Computed band gap, density, volume per atom and formation energy across crystals of space group R-3

For 11 crystals of space group R-3, we calculated band gap, density, volume per atom and formation energy with PBEsol, using the unnamed code. The results are given in the following table.

| crystal | band gap (eV) | density (g/cm³) | volume per atom (Å³) | formation energy (eV/atom) |
|---|---|---|---|---|
| Th3Au4 | 0.000 | 14.778 | 23.82 | -0.66 |
| Y3Ag4 | 0.000 | 7.448 | 22.24 | -0.32 |
| NaBiO3 | 1.278 | 6.415 | 14.49 | -1.21 |
| Ba2ScBiO6 | 1.935 | 7.144 | 14.52 | -2.52 |
| Sr2ScBiO6 | 2.207 | 6.365 | 13.70 | -2.52 |
| Ca2ScBiO6 | 2.341 | 5.440 | 13.13 | -2.50 |
| La2O3 | 3.541 | 5.867 | 18.44 | -3.37 |
| CaTiO3 | 3.720 | 3.784 | 11.93 | -3.21 |
| ZnSiO3 | 3.901 | 5.222 | 9.00 | -2.25 |
| SiPbB2O6 | 4.441 | 5.652 | 10.37 | -2.30 |
| LiTaO3 | 4.464 | 7.043 | 11.12 | -2.72 |

When the crystals are compared pairwise, the one with the larger volume per atom mostly has the higher density too. Not every pair follows the rule. For La2O3 the volume per atom is 18.44 Å³ and for LiTaO3 it is 11.12 Å³, yet the density of La2O3 (5.867 g/cm³) is lower than that of LiTaO3 (7.043 g/cm³).

The density of a crystal follows from two quantities: the mean atomic mass and the volume per atom. Dividing the first, in u, by the second, in Å³, and multiplying by 1.6605 yields g/cm³. Of all entries, CaTiO3 shows the lowest density, 3.784 g/cm³, and Th3Au4 the highest, 14.778 g/cm³.